We calculated the volume per atom and density of 19 crystals that contain platinum. The method was MACE-MPA-0, and the program was MACE 0.3.16.

```
crystal	volume per atom (Å³)	density (g/cm³)
NiPtRuSi6 (P3m1)	15.062	6.4
Li6PtPb2 (P-62m)	18.728	6.4
CoPt3Si8 (Cmmm)	15.536	7.7
Al3Cu2Pt (P4/mmm)	13.719	8.1
TiPtSi2 (P4/mmm)	13.831	9.0
Ti2Pt2SiGe (R3m)	17.544	9.3
PdPtRu3Si5 (P4mm)	13.361	9.3
Fe6PtSi (P4/mmm)	12.166	9.5
Ni3PtGe4 (R3)	13.892	9.9
Y2Pt2BiSb (R3m)	24.686	10.1
MnCo2Ni4Pt (I4/mmm)	11.910	10.5
Fe4NiPd2Pt (C2/m)	13.442	10.7
GdMgHgPt (F-43m)	21.431	11.2
Pt6TeSe5 (R32)	20.065	11.7
TiAlPt2 (P4/mmm)	14.896	13.0
ZnPt (R-3m)	14.973	14.4
CrPdPt2 (P4/mmm)	15.071	15.1
NiPt (P2)	13.551	15.5
InPt3 (Cu3Au type)	16.685	17.4
```

No clear pattern connects the volume per atom with the density in this table. Mean atomic mass over volume per atom gives the density. The mass is in u and the volume in Å³. A factor of 1.6605 then gives g/cm³. NiPtRuSi6 and CrPdPt2 have nearly the same volume per atom: 15.062 Å³ and 15.071 Å³. Their density differs clearly, 6.4 g/cm³ against 15.1 g/cm³.